## Calculated band gaps of crystals of space group Cm

The table below lists the band gaps of 7 crystals of space group Cm, as calculated with vdW-DF-cx in SIESTA. The geometries were not optimised in this step, having previously been relaxed with rev-vdW-DF2. Unlike the other quantities, the mean atomic mass is not calculated but derived from the chemical formula.

| crystal | band gap (eV) | mean atomic mass (u) |
|---|---|---|
| Mn2As3P2BrCl2 | 0.00 | 54.7 |
| Mn2As3P2Br2Cl | 0.00 | 59.2 |
| TiPtSe2S2 | 0.19 | 77.5 |
| PtSnSe2S2 | 0.30 | 89.3 |
| Mo4Te7S | 0.53 | 109.1 |
| WMo3Te6Se2 | 0.68 | 116.3 |
| WMoTe4 | 0.82 | 131.7 |

Separating out the 3 crystals that contain molybdenum gives a mean band gap of 0.68 eV for this group and 0.12 eV for the others. A higher mean atomic mass is, for the most part, accompanied by a larger band gap.